Table of mean nearest-neighbour distance and density of states near the Fermi level for films that contain silicon

The table below lists the mean nearest-neighbour distance and density of states near the Fermi level of 10 films that contain silicon, calculated with PBEsol in GPAW 26.7.0.

| crystal | crystal structure | film | mean nearest-neighbour distance (Å) | DOS within 0.2 eV of the Fermi level (states/eV per atom) |
|---|---|---|---|---|
| TaSiC2(10-10) | P6_3mc | 8.3 Å | 1.9226 | 0.2 |
| Si2C(11-20) | P3m1 | 4.8 Å | 1.9298 | 0.4 |
| Si4Ge2SnC3(11-20) | P3m1 | 5.2 Å | 1.9796 | 0.3 |
| CoSi2(111) | fluorite | 15.4 Å | 2.2943 | 0.5 |
| MnCo2Si(110) | Heusler | 7.9 Å | 2.3569 | 0.7 |
| NiRu2Si2Ge(110) | P4/mmm | 8.4 Å | 2.4443 | 0.5 |
| TiPtSi2(100) | Pmn2_1 | 5.3 Å | 2.4666 | 0.9 |
| MoSiGe(110) | C2/m | 12.0 Å | 2.5617 | 0.5 |
| TaSi2(0001) | – | 9 Å, Ta at the surface | 2.5776 | 0.7 |
| Ba2Ca3Al5Si5(11-20) | – | 10 Å, Ba at the surface | 2.6714 | 0.5 |

Crystals with a higher density of states near the Fermi level mostly have a larger mean nearest-neighbour distance as well. It does not hold for MnCo2Si(110) and MoSiGe(110). Here the crystal with the higher density of states near the Fermi level, MnCo2Si(110) (0.7 states/eV per atom against 0.5 states/eV per atom), is also the one whose mean nearest-neighbour distance is smaller (2.3569 Å against 2.5617 Å). The density of states near the Fermi level ranges from 0.2 states/eV per atom for TaSiC2(10-10) up to 0.9 states/eV per atom for TiPtSi2(100). For the 3 crystals that contain carbon, the mean density of states near the Fermi level is 0.3 states/eV per atom, while the other crystals average 0.6 states/eV per atom.